## Sheets that contain bismuth and their energy above the bulk, mean nearest-neighbour distance and layer spacing

SevenNet 0.13.0 was used with SevenNet-l3i5+D3(BJ) for all entries. The table holds energy above the bulk, mean nearest-neighbour distance and layer spacing. It covers 7 sheets that contain bismuth.

| crystal | form | energy above the bulk (J/m²) | mean nearest-neighbour distance (Å) | layer spacing (Å) |
|---|---|---|---|---|
| BiSbTe3 | 3 layers | 0.45 | 3.0590 | 10.09 |
| MnBi2Te4 | 2 layers | 0.46 | 2.9556 | 13.54 |
| BiSbTeSe2 | 2 layers | 0.40 | 2.9066 | 9.48 |
| Bi2Se3 | 3 layers | 0.39 | 2.9032 | 9.53 |
| MnBi2Te2Se2 | 2 layers | 0.42 | 2.9008 | 13.31 |
| BiSb3Te3Se3 | 2 layers | 0.41 | 2.8813 | 9.91 |
| Bi2Se2S | 2 layers | 0.40 | 2.8784 | 9.39 |

Compare the energy above the bulk with the layer spacing. Crystals with a higher energy above the bulk mostly have a larger layer spacing too. This is a tendency, not a rule. Not every pair fits. Bi2Se2S has the higher energy above the bulk, 0.40 J/m² compared with 0.39 J/m² for Bi2Se3. Its layer spacing, 9.39 Å, is smaller than the 9.53 Å of Bi2Se3. MnBi2Te4 has the largest layer spacing in the table, at 13.54 Å. Bi2Se2S has the smallest, at 9.39 Å. Group the crystals by whether they contain antimony. The 3 that do average 9.83 Å in layer spacing. The others average 11.44 Å.